Crystals of space group Pmm2: minimum direct gaps

The following table presents calculated values of the minimum direct gaps for 15 crystals of space group Pmm2. The calculations were performed in Quantum ESPRESSO with PBE+D3(BJ). Whereas the other quantities were calculated, the mean atomic mass is fixed by the chemical formula.

| crystal | minimum direct gap (eV) | mean atomic mass (u) |
|---|---|---|
| MgSn5O6 | 1.6 | 59 |
| Al2Ga3B3N8 | 1.9 | 25 |
| Al2GaBN4 | 2.5 | 24 |
| AgAuICl | 0.2 | 117 |
| AlInAsP | 1.1 | 62 |
| GaB3AsN3 | 0.8 | 27 |
| MgCdI2Br2 | 2.4 | 92 |
| NaAuICl | 1.3 | 96 |
| In2BrClO2 | 2.2 | 63 |
| CdHgI2Br2 | 1.4 | 121 |
| Al2B2AsN3 | 0.9 | 24 |
| AlGaIn2N4 | 0.8 | 48 |
| GaB3P2N2 | 0.6 | 24 |
| SrCdAsI | 1.3 | 100 |
| B2PN | 1.1 | 17 |

For the crystals considered here, the minimum direct gap and the mean atomic mass vary largely independently of each other. Averaged over the 3 crystals that contain bromine, the minimum direct gap is 2.0 eV. For the others, the mean is 1.2 eV. Of the crystals in the table, Al2GaBN4 has the largest minimum direct gap (2.5 eV) and AgAuICl the smallest (0.2 eV).